## Calculated formation energy, maximum zone-centre phonon frequency without LO shift and volume per atom of crystals that contain bismuth

Below are 15 crystals that contain bismuth with their formation energy, maximum zone-centre phonon frequency without LO shift and volume per atom, each calculated with SevenNet-0 using SevenNet.

| crystal | formation energy (eV/atom) | max. phonon at Γ, no LO shift (cm⁻¹) | volume per atom (Å³) |
|---|---|---|---|
| Ca3BiPO8 (R3m) | -2.219 | 924.31 | 14.266 |
| K3Nb2BiO9 (P4mm) | -2.009 | 714.52 | 14.037 |
| GaBiO4 (P3_121) | -1.049 | 653.41 | 16.085 |
| Ba2NbBiO6 (Amm2) | -2.404 | 739.09 | 17.500 |
| Ba2NbBiO6 (Pmm2) | -2.400 | 727.79 | 18.323 |
| SrFe2Bi2 (I4/mmm) | -0.043 | 168.43 | 24.065 |
| BaNaTiBiO6 (F-43m) | -2.088 | 682.45 | 13.870 |
| GeBiSbSe4 (I-4m2) | -0.208 | 132.39 | 28.028 |
| InBiSO2 (I4mm) | -1.024 | 517.36 | 16.658 |
| Sc2GaBiO6 (Cm) | -2.482 | 615.42 | 12.213 |
| Cr6GaBi (P-6m2) | 0.321 | 276.81 | 13.722 |
| GaAg6Bi (Pmm2) | 0.070 | 149.41 | 19.907 |
| AlGa2BiO6 (Cm) | -1.897 | 664.48 | 12.380 |
| GeBiSbTe4 (I-4m2) | -0.078 | 103.65 | 33.736 |
| LiSn2BiO6 (R3) | -1.591 | 668.55 | 13.010 |

The maximum zone-centre phonon frequency without LO shift is highest for Ca3BiPO8, with 924.31 cm⁻¹, and lowest for GeBiSbTe4, with 103.65 cm⁻¹. As a rule, the maximum zone-centre phonon frequency without LO shift is lower where the formation energy is higher, with some exceptions. One exception is K3Nb2BiO9, with a formation energy of -2.009 eV/atom and a maximum zone-centre phonon frequency without LO shift of 714.52 cm⁻¹, compared with Sc2GaBiO6, with a formation energy of -2.482 eV/atom and a maximum zone-centre phonon frequency without LO shift of 615.42 cm⁻¹. Its formation energy is higher, but its maximum zone-centre phonon frequency without LO shift is higher. Taking only the 10 crystals that contain oxygen, the mean maximum zone-centre phonon frequency without LO shift is 690.74 cm⁻¹. The remaining crystals average 166.14 cm⁻¹.